# Crystals of space group I4/mmm compared by elastic constant C33, elastic constant C13, minimum optical phonon frequency and longitudinal speed of sound

For 11 crystals of space group I4/mmm, the elastic constant C33, elastic constant C13, minimum optical phonon frequency and longitudinal speed of sound were calculated with MACE at the MACE-MPA-0 level and are given in the table.

| crystal | C33 (GPa) | C13 (GPa) | min. optical phonon at Γ (cm⁻¹) | longitudinal speed of sound (km/s) |
|---|---|---|---|---|
| TiNb2N3 | 502 | 162.68 | 48.25 | 7.717 |
| Co4Ni3 | 329 | 165.21 | 98.28 | 6.339 |
| Sc2Al4FeGe2 | 172 | 53.51 | 91.54 | 6.334 |
| NiRh2 | 317 | 193.16 | 136.99 | 5.951 |
| Hf2MoSi6 | 256 | 95.51 | 76.30 | 5.949 |
| Ni3Cu4 | 210 | 133.15 | 78.00 | 5.187 |
| LaFe2As2 | 128 | 106.41 | 92.31 | 4.857 |
| CuIr2 | 264 | 187.51 | 123.67 | 4.723 |
| Fe12PdPt3 | 183 | 149.58 | 76.25 | 4.500 |
| Ta3Cu4 | 202 | 137.17 | 51.47 | 4.174 |
| Y2InSn5 | 74 | 48.30 | 28.18 | 3.439 |

With 7.717 km/s, TiNb2N3 has the highest longitudinal speed of sound in the table, while Y2InSn5 has the lowest, 3.439 km/s. For most crystals in the table, a higher elastic constant C33 corresponds to a higher longitudinal speed of sound. One exception is CuIr2. Its elastic constant C33 is higher than that of Sc2Al4FeGe2 (264 GPa against 172 GPa), but its longitudinal speed of sound, 4.723 km/s, is lower than that of Sc2Al4FeGe2, 6.334 km/s.